## How crystals of space group P6_3/mmc compare in mean nearest-neighbour distance, formation energy and density

The mean nearest-neighbour distance, formation energy and density of 12 crystals of space group P6_3/mmc fill the table below. None of these numbers is measured. VASP computes them all with PBE.

```
crystal    mean nearest-neighbour distance (Å)  formation energy (eV/atom)  density (g/cm³)
YAgO2                                   2.1261                      -2.317            5.649
GaInCd2O5                               2.1065                      -1.372            6.382
InCoO3                                  1.9759                      -1.192            6.430
TiCrN2                                  2.0836                      -0.950            5.742
VB2                                     1.8777                      -0.640            4.796
Zr3Al3C5                                2.1504                      -0.618            5.098
NbP                                     2.4506                      -0.587            5.304
BaNaPdH3                                2.0585                      -0.410            4.499
ScZn3                                   2.7609                      -0.304            6.014
TiMn2                                   2.4693                      -0.295            6.928
HgTe                                    2.8108                      -0.021            7.205
Al3Ag                                   2.6623                       0.169            4.237
```

Between YAgO2, at -2.317 eV/atom, and Al3Ag, at 0.169 eV/atom, lie the formation energies of all the other crystals. Crystals with a higher formation energy mostly have a larger mean nearest-neighbour distance as well. With a formation energy of -0.640 eV/atom, VB2 outranks YAgO2 at -2.317 eV/atom. Its mean nearest-neighbour distance, however, comes out smaller: 1.8777 Å for VB2 against 2.1261 Å for YAgO2.

Calculations with PBE usually give slightly larger volumes than measurement, and correspondingly slightly lower densities.